Crystals of space group Fd-3m that contain oxygen: density and lattice parameter a

Here you find calculated density and lattice parameter a for 13 crystals of space group Fd-3m that contain oxygen. The method is MACE-MPA-0, and the program is MACE 0.3.16. Note the difference: the mean atomic mass is not computed. It is fixed by the formula.

```
crystal   mean atomic mass (u)  density (g/cm³)  a (Å)
Lu2Ge2O7                    55            8.335   9.89
Y2Hf2O7                     59            7.380  10.52
Ta2Mn2O7                    53            6.947  10.37
La2Zr2O7                    52            5.896  10.88
KTaO3                       54            5.869  10.67
Ni3O4                       34            5.740   8.22
Y2Ge2O7                     40            5.719  10.03
La2Ti2O7                    44            5.598  10.48
Zn3O4                       37            5.569   8.53
NaTa2O6                     53            5.307  10.64
Y2Ti2O7                     35            4.846  10.19
Sc2Ti2O7                    27            4.122   9.86
TiO2                        27            1.778   8.42
```

The lattice parameter a spans from 8.22 Å for Ni3O4 to 10.88 Å for La2Zr2O7. As a rule, a higher mean atomic mass comes with a larger lattice parameter a. There may be exceptions. Not all crystals follow it. Lu2Ge2O7 has a higher mean atomic mass than La2Zr2O7, 55 u versus 52 u. Its lattice parameter a, however, is smaller: 9.89 Å versus 10.88 Å.